**Crystals that contain zirconium: density, formation energy and volume per atom from calculations**

For 9 crystals that contain zirconium we calculated the density, formation energy and volume per atom with optB86b-vdW in VASP 6.6.1, and the table collects the results. The mean atomic mass is not a calculated result. It follows directly from the formula.

<table>
<tr><th>crystal</th><th>density (g/cm³)</th><th>formation energy (eV/atom)</th><th>volume per atom (Å³)</th><th>mean atomic mass (u)</th></tr>
<tr><td>ZrHfRe2Si2 (Amm2)</td><td>12.2</td><td>-0.7765</td><td>15.9</td><td>116</td></tr>
<tr><td>ZrHf2N (Cmmm)</td><td>11.0</td><td>-1.0560</td><td>17.4</td><td>116</td></tr>
<tr><td>ZrTe (WC type)</td><td>7.6</td><td>-0.9465</td><td>23.9</td><td>109</td></tr>
<tr><td>Zr3HfSi2Ge2 (Pm)</td><td>7.5</td><td>-0.8476</td><td>18.1</td><td>82</td></tr>
<tr><td>ZrTe (rock salt)</td><td>7.3</td><td>-0.5257</td><td>25.0</td><td>109</td></tr>
<tr><td>ZrN (WC type)</td><td>7.1</td><td>-1.6002</td><td>12.3</td><td>53</td></tr>
<tr><td>YZrN2 (R-3m)</td><td>6.6</td><td>-2.0144</td><td>13.0</td><td>52</td></tr>
<tr><td>ZrTe (zinc blende)</td><td>5.4</td><td>-0.0201</td><td>33.9</td><td>109</td></tr>
<tr><td>ZrAl3 (I4/mmm)</td><td>4.1</td><td>-0.5040</td><td>17.3</td><td>43</td></tr>
</table>

Roughly speaking, the crystals that have the higher formation energy are also the ones with the larger volume per atom, though there are exceptions. One pair that breaks the pattern is ZrAl3 and ZrTe (WC type). The formation energy of ZrAl3 is -0.5040 eV/atom and that of ZrTe (WC type) is -0.9465 eV/atom, yet the volume per atom of ZrAl3, 17.3 Å³, is smaller than the 23.9 Å³ of ZrTe (WC type). Look also at ZrHfRe2Si2 and ZrHf2N. Here ZrHfRe2Si2 has the higher formation energy, -0.7765 eV/atom against -1.0560 eV/atom, while its volume per atom, at 15.9 Å³, is smaller than that of ZrHf2N, which is 17.4 Å³. If you scan the formation energy column, the top value belongs to ZrTe (zinc blende) with -0.0201 eV/atom and the bottom value to YZrN2 with -2.0144 eV/atom.